Calculations with HSE06, carried out in the unnamed code, provide the work function and density of states near the Fermi level of the 11 films with (100) faces listed below. The calculations were performed on structures that had been relaxed beforehand with r2SCAN.

```
crystal         crystal structure    film  work function (eV)  DOS within 0.2 eV of the Fermi level (states/eV per atom)
VO2(100)                     Pnma  13.9 Å                 6.9                                                      0.055
AlCu3Pt4(100)              I4/mmm   9.9 Å                 5.0                                                      0.257
GaNi7P2(100)               I4/mmm   5.4 Å                 4.6                                                      0.258
Ag8Au(100)                 I4/mmm  17.2 Å                 4.1                                                      0.283
TaMoO4(100)                  Cmmm  10.4 Å                 4.1                                                      0.285
YCu2Si2(100)               I4/mmm   5.9 Å                 4.2                                                      0.351
BaMgAgGe2(100)              I-4m2   6.8 Å                 3.5                                                      0.388
In3SbTe2(100)                Immm   6.5 Å                 4.4                                                      0.476
Ti2In5(100)                P4/mbm  14.9 Å                 3.9                                                      0.603
Nb8In(100)                 I4/mmm   9.8 Å                 3.9                                                      0.868
Nb8Au(100)                 I4/mmm   9.7 Å                 3.8                                                      0.912
```

The density of states near the Fermi level ranges from 0.055 states/eV per atom for VO2(100) to 0.912 states/eV per atom for Nb8Au(100). The work function tends to decrease as the density of states near the Fermi level increases. Crystals whose density of states near the Fermi level is higher mostly show a smaller work function.

The tendency is not followed by In3SbTe2(100) and Ag8Au(100). Here In3SbTe2(100) has the higher density of states near the Fermi level, 0.476 states/eV per atom compared with 0.283 states/eV per atom, while its work function of 4.4 eV is larger than the value of 4.1 eV for Ag8Au(100). For the 3 crystals in the table that contain indium, the mean density of states near the Fermi level amounts to 0.649 states/eV per atom. The remaining crystals average 0.349 states/eV per atom.